Computed surface energy and mean nearest-neighbour distance of selected films with (010) faces

For each of 18 films with (010) faces, the table records the surface energy and mean nearest-neighbour distance as calculated with PBEsol in VASP 6.6.1.

```
crystal          crystal structure    film  surface energy (J/m²)  mean nearest-neighbour distance (Å)
Si2CSO(010)                     Cc  12.3 Å                    1.1                               1.7723
CdCoF4(010)                   Cmmm   6.9 Å                    0.4                               2.0666
Zr4CN(010)                    Cmmm  11.5 Å                    2.1                               2.2457
Ga5SbAs2P2(010)                 Cm   4.0 Å                    0.6                               2.3529
FeCo(010)                     Cmme   4.0 Å                    2.6                               2.3540
Al2In3As4N(010)                R3m   6.0 Å                    0.6                               2.3863
TiAl2CoNi2(010)               Amm2   4.1 Å                    2.0                               2.4253
Ga2In2As3P(010)                 Cm   8.2 Å                    0.5                               2.4497
Sr3P4(010)                    Fdd2   8.6 Å                    0.6                               2.5675
W3Mo2(010)                    Fmmm   4.5 Å                    3.2                               2.5728
RuSb2(010)                    Pnnm  10.0 Å                    1.3                               2.5728
Al3Cu(010)                    R-3m   7.0 Å                    1.2                               2.5866
Mn3AuPd2(010)                 Cmmm  12.0 Å                    1.7                               2.6772
TaWMo(010)                    Fmm2   9.1 Å                    3.1                               2.7090
Zn2Al3(010)                   Immm  21.3 Å                    1.1                               2.7626
ZrTa(010)                     Cmmm  14.3 Å                    1.8                               2.8565
NaCd(010)                     Pmmn   7.8 Å                    0.3                               3.0864
InSn(010)                     C2/m   4.9 Å                    0.5                               3.1661
```

- The mean nearest-neighbour distance ranges from 1.7723 Å for Si2CSO(010) to 3.1661 Å for InSn(010).
- No consistent connection between the mean nearest-neighbour distance and the surface energy can be seen among these crystals.
- Although the mean nearest-neighbour distance of TaWMo(010) (2.7090 Å) is close to that of Zn2Al3(010) (2.7626 Å), the surface energy is 3.1 J/m² for the one and 1.1 J/m² for the other.